A comparison of maximum zone-centre phonon frequency without LO shift, shear modulus and minimum optical phonon frequency across crystals of three elements

This section turns to 12 crystals of three elements, whose maximum zone-centre phonon frequency without LO shift, shear modulus and minimum optical phonon frequency were computed with LDA as implemented in SIESTA and are listed in the table that follows.

```
crystal         structure  max. phonon at Γ, no LO shift (cm⁻¹)  shear modulus (GPa)  min. optical phonon at Γ (cm⁻¹)
LiAlGe       half-Heusler                                   359                56.58                           306.48
WSnSe4              P-6m2                                   277                21.49                            25.44
YSc2N3               Immm                                   562               153.75                           157.98
B2PN                   Cm                                  1096               105.42                           274.59
CuAgI2               P3m1                                   162                 7.87                            23.59
TaCo6W              P-6m2                                   320               157.18                           116.59
Li2MgPb           Heusler                                   343                23.30                           141.06
V4CN3                Cmmm                                   737               194.02                           117.61
WMo3S8               Imm2                                   474                51.60                            35.98
SrNbO3   cubic perovskite                                   662                96.08                           102.22
TaMoS4               Pmmn                                   423                39.88                            27.33
BaNa2S2             P-3m1                                   229                23.38                           113.51
```

Of all the crystals listed, V4CN3 shows the highest shear modulus (194.02 GPa), while the lowest shear modulus belongs to CuAgI2 (7.87 GPa). In most cases, a crystal whose maximum zone-centre phonon frequency without LO shift is higher than that of another also has the higher shear modulus of the two, though some pairs depart from this pattern. The comparison between WMo3S8 and TaCo6W does not fit this picture. The maximum zone-centre phonon frequency without LO shift of WMo3S8 is 474 cm⁻¹, higher than the 320 cm⁻¹ of TaCo6W, but the shear modulus of WMo3S8 is lower, at 51.60 GPa compared with 157.18 GPa. Averaging the shear modulus separately gives 151.06 GPa for the 3 crystals that contain nitrogen and 53.04 GPa for the rest of the table.